This screening covers 14 films that contain tungsten. For each crystal, the density of states near the Fermi level and work function were computed at the PBE level using GPAW 26.7.0. The atomic positions and cell shapes were taken from a prior PBEsol relaxation.

\begin{tabular}{lrrrr}
\hline
crystal & crystal structure & film & DOS within 0.2 eV of the Fermi level (states/eV per atom) & work function (eV) \\
\hline
ZrWN2(11-20) & P-6m2 & 3.6 Å & 0.535 & 3.1 \\
Ti2Al3WSi3(100) & – & 8 Å, Al at the surface & 0.334 & 3.3 \\
NbW2Mo4(0001) & – & 13 Å, Nb at the surface & 0.867 & 3.5 \\
HfWO4(101) & P4/mmm & 5.7 Å & 0.638 & 3.9 \\
Ta2WSi6(001) & C222 & 6.5 Å & 0.775 & 4.0 \\
TiWSi4(110) & F222 & 8.1 Å & 0.500 & 4.3 \\
TaWSi2Ge2(010) & Amm2 & 7.0 Å & 0.671 & 4.3 \\
ReW2Mo4(0001) & – & 13 Å, Re at the surface & 0.646 & 4.4 \\
NbWMo(11-20) & P3m1 & 11.2 Å & 0.708 & 4.5 \\
WN(11-20) & WC type & 8.5 Å & 0.525 & 4.5 \\
W3Mo(010) & Cmmm & 4.5 Å & 0.990 & 4.5 \\
RuW3Mo(100) & – & 13 Å, Ru at the surface & 0.924 & 4.6 \\
TaNbW2(010) & – & 9 Å, Nb at the surface & 0.768 & 4.6 \\
WMoSi4(110) & Cmme & 7.8 Å & 0.428 & 4.8 \\
\hline
\end{tabular}

Within this set, the density of states near the Fermi level does not follow the work function in any evident way. The work function of WMoSi4(110) is the largest in this set, at 4.8 eV. At the other end, ZrWN2(11-20) has a work function of 3.1 eV.